### Computed formation energy, minimum direct gap, effective hole mass and volume per atom across crystals that contain tungsten

Using VASP and PBE+D3(BJ), we calculated the formation energy, minimum direct gap, effective hole mass and volume per atom of 10 crystals that contain tungsten, and the table that follows lists them for each crystal.

```json
[
  {"crystal": "WMoTe2Se2 (P3m1)", "formation energy (eV/atom)": -0.3658, "minimum direct gap (eV)": 1.178, "hole mass (mₑ)": 1.052, "volume per atom (Å³)": 21.940},
  {"crystal": "W4Se7S (Pm)", "formation energy (eV/atom)": -0.6011, "minimum direct gap (eV)": 1.091, "hole mass (mₑ)": 0.815, "volume per atom (Å³)": 19.569},
  {"crystal": "WMo2Se6 (Cm)", "formation energy (eV/atom)": -0.6368, "minimum direct gap (eV)": 1.370, "hole mass (mₑ)": 0.865, "volume per atom (Å³)": 19.764},
  {"crystal": "W2Se3S (C2/m)", "formation energy (eV/atom)": -0.6499, "minimum direct gap (eV)": 1.277, "hole mass (mₑ)": 0.810, "volume per atom (Å³)": 19.260},
  {"crystal": "W2TeS3 (P3m1)", "formation energy (eV/atom)": -0.6752, "minimum direct gap (eV)": 1.092, "hole mass (mₑ)": 0.768, "volume per atom (Å³)": 18.904},
  {"crystal": "WMo3Se4S4 (Pm)", "formation energy (eV/atom)": -0.8218, "minimum direct gap (eV)": 1.161, "hole mass (mₑ)": 0.828, "volume per atom (Å³)": 18.594},
  {"crystal": "W2SeS3 (Pmn2_1)", "formation energy (eV/atom)": -0.8455, "minimum direct gap (eV)": 1.334, "hole mass (mₑ)": 0.689, "volume per atom (Å³)": 18.060},
  {"crystal": "W2Mo2TeS7 (P3m1)", "formation energy (eV/atom)": -0.8551, "minimum direct gap (eV)": 1.116, "hole mass (mₑ)": 0.978, "volume per atom (Å³)": 18.094},
  {"crystal": "WMoS4 (C2/m)", "formation energy (eV/atom)": -0.9795, "minimum direct gap (eV)": 1.555, "hole mass (mₑ)": 0.681, "volume per atom (Å³)": 17.345},
  {"crystal": "WMoS4 (Pmmn)", "formation energy (eV/atom)": -0.9796, "minimum direct gap (eV)": 1.440, "hole mass (mₑ)": 0.682, "volume per atom (Å³)": 17.348}
]
```

On the whole, the volume per atom rises along with the formation energy: where the formation energy is higher, the volume per atom is usually larger too. Not every pair follows the trend. Compare W4Se7S and WMo2Se6: the formation energy is -0.6011 eV/atom for W4Se7S and -0.6368 eV/atom for WMo2Se6, while the volume per atom is 19.569 Å³ and 19.764 Å³, so here the volume per atom is smaller for the crystal whose formation energy is higher. Grouping the crystals gives the following means for the volume per atom: 19.531 Å³ for the 6 that contain selenium, and 17.923 Å³ for the remainder.

Whether all of these crystals can be made is not something these calculations reveal, and some exist only on paper.